Point defects in crystals that contain indium compared by distance to the site's neighbours and change in volume per atom

The table below lists the distance to the site's neighbours and change in volume per atom of 11 point defects in crystals that contain indium, all calculated with r2SCAN+D3(BJ) in VASP.

| crystal | crystal structure | defect | mean distance to neighbours (Å) | change in volume (%) |
|---|---|---|---|---|
| Ga4In2Se3S3 | Cm | 12.5% Si | 2.329 | -0.2 |
| InSe | R3m | 12.5% Ir | 2.618 | -8.1 |
| Ga2In2TeSe3 | P3m1 | 16.7% Cl | 2.818 | -1.5 |
| GaIn2SeS3 | P3m1 | Sb-doped, cell of 28 atoms | 2.758 | 1.0 |
| AlGaIn2Te4 | P3m1 | Si-doped, cell of 32 atoms | 2.647 | -0.3 |
| In2O3 | Pbcn | 12.5% Ga | 2.042 | -3.3 |
| Ga2In2Se3S | P3m1 | Zn-doped, cell of 32 atoms | 2.422 | -2.5 |
| GaIn3Se4 | P3m1 | 16.7% Si | 2.475 | -2.0 |
| InBSbN | P3m1 | 25% Si, −1.2% biaxial strain in the (0001) plane | 1.941 | 4.0 |
| Al5InAs6 | P-3m1 | Ge-doped, cell of 36 atoms | 2.649 | 0.2 |
| Ga2In2Te3S | P3m1 | Cd-doped, cell of 32 atoms | 2.787 | -1.5 |

Ga2In2TeSe3 with 16.7% Cl tops the list for distance to the site's neighbours with 2.818 Å, while InBSbN with 25% Si comes last with 1.941 Å. No clear pattern links change in volume per atom and distance to the site's neighbours among these crystals. Split the table in two. The 3 crystals that contain tellurium average 2.751 Å in distance to the site's neighbours, the remainder 2.404 Å.